Minimum direct gap, maximum zone-centre phonon frequency without LO shift and volume per atom across crystals that contain phosphorus, calculated values

The minimum direct gap, maximum zone-centre phonon frequency without LO shift and volume per atom of 11 crystals that contain phosphorus are tabulated below. I obtained them from calculations with r2SCAN, carried out in VASP. The mean atomic mass in the table is not a calculated result. It follows directly from the chemical formula.

```
crystal,minimum direct gap (eV),"max. phonon at Γ, no LO shift (cm⁻¹)",mean atomic mass (u),volume per atom (Å³)
InBP2 (R3m),0.47,731,47,18.3
GaIn2SbP2 (Imm2),0.71,346,81,26.6
AlGaSbP (R3m),0.84,379,62,24.5
Ba2TlPCl2 (P-6m2),0.87,250,97,34.8
Ga4Sb2AsP (I-4),0.90,342,79,24.9
Ca3PN (Pm-3m),1.14,395,33,20.9
Al2InSbP2 (Cm),1.39,435,59,24.8
Mg3P2 (Pn-3m),1.53,394,27,21.4
Al2InAsP2 (Imm2),1.53,435,51,22.8
GaSiP (R3m),1.65,509,43,20.2
Al4As3P (Pmm2),1.76,420,45,22.2
```

Of all entries, InBP2 shows the highest maximum zone-centre phonon frequency without LO shift (731 cm⁻¹), while Ba2TlPCl2 shows the lowest maximum zone-centre phonon frequency without LO shift (250 cm⁻¹). Maximum zone-centre phonon frequency without LO shift and volume per atom broadly move in opposite directions. Most crystals with a higher maximum zone-centre phonon frequency without LO shift have a smaller volume per atom. Not every crystal fits. Compared with Mg3P2, Al2InSbP2 has a higher maximum zone-centre phonon frequency without LO shift (435 cm⁻¹ versus 394 cm⁻¹) but a larger volume per atom (24.8 Å³ versus 21.4 Å³).